Calculated values of maximum zone-centre phonon frequency without LO shift, band gap and minimum optical phonon frequency follow for 7 crystals that contain selenium. Method: LDA. Program: GPAW.

```
crystal,structure,"max. phonon at Γ, no LO shift (cm⁻¹)",band gap (eV),min. optical phonon at Γ (cm⁻¹)
ScAlSe3,P3m1,438.8,1.1,43.43
LiAlSe2,R-3m,413.5,1.4,111.22
Na3PSe4,I-43m,406.8,0.8,61.50
ZrSe2,CdI2 type,252.6,0.0,119.06
CeSeO,half-Heusler,235.1,1.0,71.73
Cu3AsSe4,P-43m,227.9,0.0,59.26
Hg3Te2Se,P3m1,167.3,0.0,19.26
```

Sorting by maximum zone-centre phonon frequency without LO shift roughly sorts by band gap too. A higher maximum zone-centre phonon frequency without LO shift mostly means a larger band gap. An exception: ScAlSe3 has a higher maximum zone-centre phonon frequency without LO shift than LiAlSe2 (438.8 cm⁻¹, 413.5 cm⁻¹), but a smaller band gap (1.1 eV, 1.4 eV). With 413.5 cm⁻¹ and 406.8 cm⁻¹, LiAlSe2 and Na3PSe4 match in maximum zone-centre phonon frequency without LO shift. In band gap they differ, at 1.4 eV and 0.8 eV.